**Lattice parameter c, density and volume per atom computed for crystals with the hcp structure**

This table contains calculated values of the lattice parameter c, density and volume per atom for 18 crystals with the hcp structure. The calculations were made with MACE-MPA-0 in MACE.

```
crystal  c (Å)  density (g/cm³)  volume per atom (Å³)
Fe       3.911            9.220                  10.1
Mn       4.072            8.296                  11.0
Re       4.459           20.363                  15.2
Pd       4.607           11.318                  15.6
Pt       4.741           20.408                  15.9
Mo       4.929            9.836                  16.2
Ti       4.684            4.601                  17.3
Ta       5.126           16.188                  18.6
Sb       5.544            7.434                  27.2
Pb       5.836           10.936                  31.5
Bi       5.839           10.959                  31.7
Tb       5.744            8.222                  32.1
Y        5.680            4.551                  32.4
Gd       5.784            7.909                  33.0
Sm       5.857            7.352                  34.0
La       6.091            6.171                  37.4
Yb       6.327            7.125                  40.3
Ca       6.410            1.565                  42.5
```

A tendency is seen for the volume per atom to be larger in crystals whose lattice parameter c is larger. This does not hold for Pb and Y. The lattice parameter c of Pb is larger, 5.836 Å against 5.680 Å, while its volume per atom is smaller, 31.5 Å³ against 32.4 Å³.